# Values of mean nearest-neighbour distance and Grüneisen parameter in a set of crystals that contain chlorine

For 6 crystals that contain chlorine, the mean nearest-neighbour distance and Grüneisen parameter were calculated with LDA using Quantum ESPRESSO 7.5, and the results are collected below.

\begin{tabular}{lrrr}
\hline
crystal & structure & mean nearest-neighbour distance (Å) & Grüneisen parameter at 300 K \\
\hline
LiCl & rock salt & 2.482 & 1.804 \\
AgCl & rock salt & 2.675 & 2.061 \\
NaAgCl2 & P4/mmm & 2.693 & 1.992 \\
SrCl2 & fluorite & 2.944 & 1.716 \\
CaCl2 & fluorite & 2.822 & 1.957 \\
BaCl2 & fluorite & 3.092 & 1.642 \\
\hline
\end{tabular}

AgCl has the largest Grüneisen parameter (2.061) and BaCl2 the smallest Grüneisen parameter (1.642). The Grüneisen parameter is usually smaller where the mean nearest-neighbour distance is larger. NaAgCl2 runs against this trend: its mean nearest-neighbour distance is larger than that of LiCl (2.693 Å against 2.482 Å), yet its Grüneisen parameter is larger (1.992 against 1.804). Replacing one element by the next member down its group lowers the Grüneisen parameter each time (CaCl2 1.957, SrCl2 1.716, BaCl2 1.642).